**Calculated density, formation energy and mean nearest-neighbour distance of crystals that contain tungsten**

Each of the 8 crystals that contain tungsten in this table comes with its density, formation energy and mean nearest-neighbour distance, as calculated with SCAN in VASP 6.6.1.

| crystal | density (g/cm³) | formation energy (eV/atom) | mean nearest-neighbour distance (Å) |
|---|---|---|---|
| RhW (WC type) | 16.57 | -0.051 | 2.711 |
| RuW (WC type) | 16.54 | 0.129 | 2.710 |
| Nb4W5 (P-3m1) | 14.40 | -0.042 | 2.721 |
| W2SiC (Pmm2) | 13.10 | 0.209 | 2.275 |
| NiWPb2O6 (Fm-3m) | 10.15 | -1.740 | 2.104 |
| RuWO4 (P-42_1m) | 8.95 | -1.768 | 1.926 |
| WMoPb2O8 (I-4) | 7.77 | -2.050 | 1.917 |
| BeWO4 (F-43m) | 3.58 | -2.502 | 1.637 |

No crystal in the table exceeds the density of RhW, at 16.57 g/cm³, and none falls below that of BeWO4, at 3.58 g/cm³. Look down the table and a trend appears: crystals whose mean nearest-neighbour distance is larger usually have a density that is higher.

Not every crystal fits. Nb4W5 has a mean nearest-neighbour distance of 2.721 Å and RhW one of 2.711 Å, so the mean nearest-neighbour distance of Nb4W5 is larger. Yet the density of Nb4W5 is lower: 14.40 g/cm³ against 16.57 g/cm³. Among the 4 crystals that contain oxygen, the mean density is 7.61 g/cm³. The remaining crystals average 15.15 g/cm³.